**Computed formation energy, maximum zone-centre phonon frequency without LO shift, Young's modulus and bulk modulus of crystals of space group C2/m**

Calculations with PET-OMat-S, performed in UPET, yield the formation energy, maximum zone-centre phonon frequency without LO shift, Young's modulus and bulk modulus of the 11 crystals of space group C2/m listed below.

| crystal | formation energy (eV/atom) | max. phonon at Γ, no LO shift (cm⁻¹) | Young's modulus (GPa) | bulk modulus (GPa) |
|---|---|---|---|---|
| TiTaV2C4 | -0.62 | 706.5 | 437.5 | 278 |
| Ta4NbCrC4 | -0.45 | 705.3 | 336.4 | 243 |
| Ru2W3Si10 | -0.30 | 424.9 | 302.8 | 194 |
| Ta4Co7Ni | -0.23 | 368.5 | 289.4 | 216 |
| Hf5SnN6 | -1.30 | 510.8 | 237.1 | 212 |
| Mn2Fe2Co | 0.06 | 293.6 | 203.8 | 177 |
| TiVCr4C4 | -0.30 | 699.5 | 140.3 | 204 |
| TaCu5 | 0.11 | 237.7 | 117.7 | 147 |
| NaLiPd6 | -0.12 | 342.3 | 99.0 | 108 |
| HfPt2SnS8 | -0.63 | 332.8 | 66.3 | 42 |
| SnPb4Se4S | -0.54 | 170.3 | 59.6 | 46 |

The Young's modulus and the bulk modulus tend to rise together across the table. Of Ru2W3Si10 and Hf5SnN6, it is Ru2W3Si10 that has the higher Young's modulus (302.8 GPa, against 237.1 GPa for Hf5SnN6). Its bulk modulus, however, is lower: 194 GPa against 212 GPa. The 3 crystals that contain carbon have a mean bulk modulus of 242 GPa. For the remaining crystals the mean is 143 GPa. The bulk modulus ranges from 42 GPa for HfPt2SnS8 to 278 GPa for TiTaV2C4.